Table of mean nearest-neighbour distance and density for crystals that contain germanium

I ran PBE calculations in Quantum ESPRESSO for 7 crystals that contain germanium. The table gives their mean nearest-neighbour distance and density. Unlike the other columns, the mean atomic mass is fixed by the formula.

```json
[
  {"crystal": "GeC (zinc blende)", "mean nearest-neighbour distance (Å)": 1.994, "mean atomic mass (u)": 42.3, "density (g/cm³)": 5.8},
  {"crystal": "Au2Ge2Se5 (P-3m1)", "mean nearest-neighbour distance (Å)": 2.737, "mean atomic mass (u)": 103.8, "density (g/cm³)": 8.0},
  {"crystal": "GeBi2Te4 (I-4m2)", "mean nearest-neighbour distance (Å)": 3.060, "mean atomic mass (u)": 143.0, "density (g/cm³)": 7.0},
  {"crystal": "MnAlGe (P4/nmm)", "mean nearest-neighbour distance (Å)": 2.535, "mean atomic mass (u)": 51.5, "density (g/cm³)": 5.7},
  {"crystal": "Si16Ge2SnPb (Pm)", "mean nearest-neighbour distance (Å)": 2.392, "mean atomic mass (u)": 46.0, "density (g/cm³)": 3.4},
  {"crystal": "Co3PdSi3Ge (Pm)", "mean nearest-neighbour distance (Å)": 2.312, "mean atomic mass (u)": 55.0, "density (g/cm³)": 7.1},
  {"crystal": "TiNiGe (Pnma)", "mean nearest-neighbour distance (Å)": 2.455, "mean atomic mass (u)": 59.7, "density (g/cm³)": 7.1}
]
```

GeBi2Te4 comes out with the largest mean nearest-neighbour distance, 3.060 Å. At the other end is GeC, with 1.994 Å. Crystals with a higher mean atomic mass mostly have a larger mean nearest-neighbour distance as well. It is a tendency, not a strict rule. Co3PdSi3Ge and MnAlGe go against this. Co3PdSi3Ge has the higher mean atomic mass, 55.0 u against 51.5 u. Yet its mean nearest-neighbour distance is smaller, 2.312 Å against 2.535 Å.